The band gap and effective electron mass listed here for 12 crystals that contain sulfur are calculated values. We obtained them with r2SCAN+rVV10 in VASP. All crystal structures were first relaxed with rev-vdW-DF2, and the calculations were then done on those structures.

| crystal | structure | band gap (eV) | electron mass (mₑ) |
|---|---|---|---|
| GeSnS2 | Pmn2_1 | 0.964 | 0.248 |
| CrPS4 | C2/m | 1.131 | 0.893 |
| Sn3Se5S | P3m1 | 0.771 | 0.307 |
| Ge4Se3S | Pmm2 | 0.539 | 0.242 |
| WMoS4 | Pmma | 0.967 | 0.611 |
| HfPtS4 | P2/m | 0.880 | 0.440 |
| SnS | Cmce | 0.740 | 0.266 |
| Pb2SO | P-4m2 | 0.399 | 0.141 |
| ZrSn3Se5S3 | P3m1 | 0.840 | 0.452 |
| CdSnS2 | P-6m2 | 0.514 | 0.253 |
| HfSnSeS3 | P3m1 | 0.814 | 0.445 |
| Ge4SnTe4S | R3m | 0.672 | 0.207 |

The effective electron mass ranges from 0.141 mₑ for Pb2SO to 0.893 mₑ for CrPS4. Across the table, a larger band gap tends to go with a larger effective electron mass. GeSnS2 and Sn3Se5S go against this tendency. GeSnS2 has the larger band gap of the two (0.964 eV against 0.771 eV), yet its effective electron mass (0.248 mₑ) is smaller than that of Sn3Se5S (0.307 mₑ). Ge4SnTe4S and CdSnS2 also go against the tendency. The band gap of Ge4SnTe4S is 0.672 eV and that of CdSnS2 is 0.514 eV, while their effective electron masses are 0.207 mₑ and 0.253 mₑ, so the effective electron mass of Ge4SnTe4S is smaller.